The table summarizes the volume per atom and maximum atomic spin moment computed for 10 crystals that contain manganese, using the PBE method as implemented in VASP 6.6.1. The values of the mean atomic mass are derived from the composition alone and are not results of the calculations.

| crystal | mean atomic mass (u) | volume per atom (Å³) | max. spin moment of an atom (μB) |
|---|---|---|---|
| MnFeB8 (C2/m) | 19.73 | 7.3 | 0.53 |
| MnCo21MoB6 (F-43m) | 50.12 | 9.8 | 2.82 |
| Mn4Be8Pd (I4/mmm) | 30.64 | 10.2 | 0.00 |
| Sc2MnFeO6 (Fm-3m) | 29.67 | 10.3 | 2.84 |
| Nb2MnC2 (P4/mbm) | 52.95 | 11.1 | 1.57 |
| MnBiO3 (R3) | 62.38 | 12.6 | 4.18 |
| Mn5Au4Si6 (Immm) | 82.07 | 14.7 | 2.85 |
| MnAuSi (Cm) | 93.33 | 15.1 | 3.43 |
| Mn3Ge5As6 (I-4) | 69.82 | 20.6 | 3.17 |
| RbMnCuS2 (I-4m2) | 53.61 | 22.1 | 4.12 |

The maximum atomic spin moments range from 0.00 μB for Mn4Be8Pd to 4.18 μB for MnBiO3. A broad positive correlation between maximum atomic spin moment and volume per atom is observed, with a larger maximum atomic spin moment mostly going together with a larger volume per atom. An exception is provided by MnBiO3 and Mn3Ge5As6: MnBiO3 has the larger maximum atomic spin moment (4.18 μB against 3.17 μB), yet its volume per atom is smaller (12.6 Å³ against 20.6 Å³). Similar maximum atomic spin moments are obtained for MnBiO3 and RbMnCuS2 (4.18 μB against 4.12 μB), whereas their volumes per atom are clearly distinct (12.6 Å³ against 22.1 Å³).

Calculated with PBE, volumes typically exceed the measured ones a little, so the densities fall slightly short.